# Calculated mean nearest-neighbour distance, minimum direct gap and elastic constant C44 of crystals of two elements

Below are 14 crystals of two elements with their mean nearest-neighbour distance, minimum direct gap and elastic constant C44. I computed every value in GPAW 26.7.0 at the MS2 level.

```
crystal     structure  mean nearest-neighbour distance (Å)  minimum direct gap (eV)  C44 (GPa)
AgCl        rock salt                               2.7698                    3.268       4.09
PbS         rock salt                               2.9687                    0.397      19.36
AlSb      zinc blende                               2.6688                    2.294      41.37
MgO         rock salt                               2.1060                    5.176     148.91
GaSb      zinc blende                               2.6459                    0.424      41.77
BAs          wurtzite                               2.0621                    2.712     115.59
BP           wurtzite                               1.9549                    3.472     146.38
Mg2Ge    antifluorite                               2.7586                    1.469      45.59
PbSe        rock salt                               3.0612                    0.314      17.22
GaAs      zinc blende                               2.4625                    0.849      56.81
CdTe         wurtzite                               2.8104                    1.064      11.55
PbTe        rock salt                               3.2172                    0.649      15.04
CdSe         wurtzite                               2.6444                    0.984      12.51
InP       zinc blende                               2.5531                    1.033      44.41
```

Of all the crystals here, MgO has the highest elastic constant C44 (148.91 GPa) and AgCl the lowest elastic constant C44 (4.09 GPa). I see a tendency for crystals with a higher elastic constant C44 to have a smaller mean nearest-neighbour distance, with some exceptions. Compare PbS with CdSe. With 19.36 GPa against 12.51 GPa, PbS has a higher elastic constant C44, yet its mean nearest-neighbour distance of 2.9687 Å is larger than the 2.6444 Å of CdSe. Averaged over the 3 crystals that contain lead, the elastic constant C44 is 17.21 GPa. For the rest it is 60.82 GPa. The elastic constant C44 falls at each step along PbS 19.36 GPa, PbSe 17.22 GPa, PbTe 15.04 GPa, where one element moves down its group.